Calculated ionisation energy, mean nearest-neighbour distance, minimum direct gap and electron affinity of films with (11-20) faces that contain arsenic

Here are the ionisation energy, mean nearest-neighbour distance, minimum direct gap and electron affinity of 13 films with (11-20) faces that contain arsenic, as obtained from r2SCAN calculations with the unnamed plane-wave code.

```
crystal,crystal structure,film,ionisation energy (eV),mean nearest-neighbour distance (Å),minimum direct gap (eV),electron affinity (eV)
Ga2SbAs(11-20),P3m1,4.2 Å,5.5,2.446,1.8,3.741
AlIn4Sb3As2(11-20),R3m,9.0 Å,5.0,2.662,1.1,3.846
In3AsP2(11-20),P3m1,8.3 Å,5.3,2.547,1.5,3.890
GaIn2As3(11-20),P3m1,8.5 Å,5.2,2.530,1.3,3.894
AlGa4As5(11-20),R3m,8.0 Å,5.3,2.432,1.8,3.965
GaInAs2(11-20),P3m1,10.4 Å,5.3,2.503,1.3,3.970
ZnInAsSe(11-20),R3m,16.7 Å,5.4,2.483,1.2,4.151
AlInBiAs(11-20),R3m,15.6 Å,4.7,2.568,0.6,4.179
Al3InSb3As(11-20),R3m,13.0 Å,4.8,2.585,0.6,4.271
Ga2In3As5(11-20),R3m,6.3 Å,5.2,2.517,1.0,4.504
Al2In3As5(11-20),R3m,6.3 Å,5.3,2.531,0.9,4.600
GaInSbAs(11-20),R3m,6.6 Å,5.0,2.573,0.6,4.623
Al2GaIn2As5(11-20),R3m,6.2 Å,5.4,2.494,0.9,4.667
```

The minimum direct gap and the electron affinity tend to move in opposite directions in this table. AlGa4As5(11-20) and AlIn4Sb3As2(11-20) go against this: the minimum direct gap of AlGa4As5(11-20) is larger (1.8 eV against 1.1 eV), yet its electron affinity is larger (3.965 eV against 3.846 eV).